Calculations with PW91 in SIESTA 5.4.2 were carried out for 16 elemental crystals, and the resulting density and volume per atom are collected in the table.

```
crystal  structure  density (g/cm³)  volume per atom (Å³)
Na             bcc             1.05                  36.5
V              bcc             6.24                  13.6
C          diamond             3.43                   5.8
Se          P3_121             4.73                  27.7
Te          P3_221             6.06                  35.0
W              bcc            18.80                  16.2
Cu             fcc             8.94                  11.8
Si        I4_1/amd             2.98                  15.7
In           Pm-3m             6.42                  29.7
Ti          I4/mmm             4.60                  17.3
Pt             hcp            20.48                  15.8
Co        P6_3/mmc             9.00                  10.9
Al        I4_1/amd             2.29                  19.5
Sb           Pm-3m             6.55                  30.9
Ge           Pm-3m             5.84                  20.6
Sn           Pm-3m             6.58                  29.9
```

No consistent tendency linking volume per atom to density can be made out from these data. Dividing the mean atomic mass in u by the volume per atom in Å³ and multiplying by 1.6605 gives the density in g/cm³.